We take 9 crystals that contain titanium and compare their Fermi velocity and basal-plane Drude plasma energy, calculated with PBEsol using the unnamed code. The mean atomic mass is not a calculated result. It follows directly from the formula.

| crystal | structure | mean atomic mass (u) | mean Fermi velocity (×10⁵ m/s) | basal-plane Drude plasma energy (eV) |
|---|---|---|---|---|
| TiWSi | P3m1 | 87 | 2.19 | 2.14 |
| TiCu2Mo | P4mm | 68 | 2.14 | 3.58 |
| Ti2In | I4/mmm | 70 | 2.58 | 4.17 |
| TiTa2Al | P4/mmm | 109 | 2.92 | 4.31 |
| TiTaC | P3m1 | 80 | 2.70 | 4.34 |
| TiCuS2 | P-3m1 | 44 | 3.50 | 4.67 |
| TiAgIrRu | P3m1 | 112 | 2.54 | 4.87 |
| TiAl | P-3m1 | 37 | 3.70 | 5.03 |
| Ti2AlPt | I4/mmm | 79 | 3.36 | 5.76 |

A higher Fermi velocity usually comes with a higher basal-plane Drude plasma energy here, with some exceptions. Take TiTa2Al and TiAgIrRu: the Fermi velocity is higher for TiTa2Al (2.92 ×10⁵ m/s against 2.54 ×10⁵ m/s), but the basal-plane Drude plasma energy is lower (4.31 eV against 4.87 eV). For the 3 crystals that contain aluminium, the mean Fermi velocity comes to 3.33 ×10⁵ m/s. The others average 2.61 ×10⁵ m/s. The Fermi velocity spans from TiCu2Mo, at 2.14 ×10⁵ m/s, to TiAl, at 3.70 ×10⁵ m/s.